Surface energy and mean nearest-neighbour distance for a set of films that contain germanium

Listed below are the surface energy and mean nearest-neighbour distance of 12 films that contain germanium, as calculated in SevenNet 0.13.0 with SevenNet-0.

```
crystal         crystal structure    film  surface energy (J/m²)  mean nearest-neighbour distance (Å)
Ba6SiGeI4(010)               Fdd2  10.7 Å                   0.16                                3.354
GeTe(10-10)             NiAs type  11.0 Å                   0.21                                2.910
CaGe2(10-10)               P6_3mc   6.9 Å                   0.64                                2.704
LaCu2Ge2(100)              I4/mmm   4.2 Å                   0.98                                2.572
PdGe(001)                    Pnma   9.3 Å                   0.77                                2.524
MnAlGe(100)                P4/nmm   3.8 Å                   1.06                                2.477
Re2SiGe(100)                 P2_1   9.6 Å                   1.13                                2.464
ZrNiGe2(100)               Pmn2_1   3.9 Å                   1.07                                2.435
FeGe(001)                   P2_13   9.2 Å                   1.19                                2.400
HfGeO4(100)                 I-4m2   7.7 Å                   0.75                                1.893
GeO2(100)                  rutile  11.2 Å                   0.78                                1.879
Ge3N4(0001)                P6_3/m   4.6 Å                   1.87                                1.800
```

Of the crystals in the table, Ge3N4(0001) has the highest surface energy (1.87 J/m²) and Ba6SiGeI4(010) the lowest (0.16 J/m²). The mean nearest-neighbour distance and the surface energy tend to move in opposite directions: crystals with a larger mean nearest-neighbour distance mostly show a lower surface energy. Compared with HfGeO4(100), MnAlGe(100) has the larger mean nearest-neighbour distance (2.477 Å against 1.893 Å) and nevertheless the higher surface energy (1.06 J/m² against 0.75 J/m²), contrary to the tendency. Another case of this kind concerns Re2SiGe(100) and GeO2(100). Of the two, Re2SiGe(100) has the larger mean nearest-neighbour distance, 2.464 Å as opposed to 1.879 Å, whereas its surface energy is higher: 1.13 J/m² against 0.78 J/m² for GeO2(100).